## Table of maximum atomic spin moment and defect formation energy for point defects in crystals that contain oxygen

The data set covers 7 point defects in crystals that contain oxygen. For each crystal it gives maximum atomic spin moment and defect formation energy, calculated with PBEsol using ABINIT 10.8.3.

```json
[
  {"crystal": "SiO2", "crystal structure": "P1", "defect": "Si vacancy (site 3 of 4), cell of 23 atoms", "max. spin moment of an atom (μB)": 0.6, "defect formation energy (eV)": 14.6},
  {"crystal": "SiGe2SnO8", "crystal structure": "Immm", "defect": "Ge vacancy, cell of 35 atoms", "max. spin moment of an atom (μB)": 0.6, "defect formation energy (eV)": 11.3},
  {"crystal": "LiNbO3", "crystal structure": "R3c", "defect": "Nb vacancy, cell of 39 atoms", "max. spin moment of an atom (μB)": 0.8, "defect formation energy (eV)": 17.6},
  {"crystal": "LiAlO2", "crystal structure": "P4_12_12", "defect": "Li-on-Al antisite, cell of 32 atoms", "max. spin moment of an atom (μB)": 0.4, "defect formation energy (eV)": 8.2},
  {"crystal": "AlGaO3", "crystal structure": "R3m", "defect": "Al vacancy (6-fold site), cell of 39 atoms", "max. spin moment of an atom (μB)": 0.4, "defect formation energy (eV)": 11.1},
  {"crystal": "AlIn3O6", "crystal structure": "R3", "defect": "In vacancy (site 1 of 3), cell of 39 atoms", "max. spin moment of an atom (μB)": 0.3, "defect formation energy (eV)": 8.4},
  {"crystal": "ScGaO3", "crystal structure": "R32", "defect": "Sc vacancy, cell of 39 atoms", "max. spin moment of an atom (μB)": 0.4, "defect formation energy (eV)": 13.0}
]
```

A larger maximum atomic spin moment tends to go with a higher defect formation energy. The Ge vacancy in SiGe2SnO8 and the Sc vacancy in ScGaO3 are one exception to this. The maximum atomic spin moment of the Ge vacancy in SiGe2SnO8 is larger (0.6 μB against 0.4 μB). Its defect formation energy is lower (11.3 eV against 13.0 eV). The defect formation energy ranges from 8.2 eV for the Li-on-Al antisite in LiAlO2 to 17.6 eV for the Nb vacancy in LiNbO3. The defects carry no charge. Atoms added or removed are taken from or given to the pure elements.